Defect formation energy, density of states near the Fermi level and maximum shift of a host atom of oxygen interstitials from calculation

Using the unnamed code with r2SCAN+D3(BJ), the defect formation energy, density of states near the Fermi level and maximum shift of a host atom were calculated for 8 oxygen interstitials, and the table below presents them side by side.

| crystal | crystal structure | defect | defect formation energy (eV) | DOS within 0.4 eV of the Fermi level (states/eV per atom) | max. shift of a host atom (Å) |
|---|---|---|---|---|---|
| La2CuIr4Si3 | P-4m2 | O interstitial, cell of 31 atoms | -2.250 | 0.427 | 0.646 |
| TaSe2 | P6_3/mmc | O interstitial, cell of 25 atoms | -1.410 | 0.405 | 0.565 |
| TaMo3S8 | Pmm2 | O interstitial, cell of 25 atoms | -0.081 | 0.205 | 0.309 |
| Hf2Pd | antifluorite | O interstitial, cell of 25 atoms | -3.479 | 1.098 | 0.142 |
| PtTe2 | CdI2 type | O interstitial, cell of 28 atoms | -0.084 | 0.308 | 0.319 |
| SnO | P4/nmm | O interstitial, +1.2% biaxial strain in the (001) plane, cell of 33 atoms | 0.963 | 0.004 | 0.366 |
| Hf3CN2 | I4/mmm | O interstitial, cell of 31 atoms | 0.059 | 0.195 | 0.282 |
| TiNb2PtS8 | P3m1 | O interstitial, cell of 37 atoms | -0.309 | 0.355 | 0.322 |

The order of the crystals by density of states near the Fermi level is the precise reverse of their order by defect formation energy. The O interstitial in Hf2Pd stands out with a density of states near the Fermi level of 1.098 states/eV per atom, the highest in the table, while the density of states near the Fermi level of the O interstitial in SnO, at 0.004 states/eV per atom, is the lowest.

Throughout, the defects carry no charge, and their energies assume that atoms are exchanged with the pure elements.